**Results for crystals with the antifluorite structure: transverse speed of sound, elastic constant C44 and density**

The table below lists the transverse speed of sound, elastic constant C44 and density of 6 crystals with the antifluorite structure, calculated with vdW-DF-cx in SIESTA.

```
crystal  transverse speed of sound (km/s)  C44 (GPa)  density (g/cm³)
Mg2Sn                               2.893         32             3.53
Rh2Sb                               2.146         42             9.90
Mg2Pb                               2.224         29             5.19
Rh2P                                3.085         52             9.36
Rh2Bi                               1.573         29            11.54
Mg2Si                               4.869         46             1.95
```

Of all entries, Rh2Bi shows the highest density and Mg2Si the lowest, with values of 11.54 g/cm³ and 1.95 g/cm³. For most pairs of crystals, the one with the higher density has the lower transverse speed of sound. The comparison of Rh2P with Mg2Sn departs from the trend: the density is 9.36 g/cm³ for Rh2P and 3.53 g/cm³ for Mg2Sn, but the transverse speed of sound is 3.085 km/s and 2.893 km/s, so Rh2P has the higher value.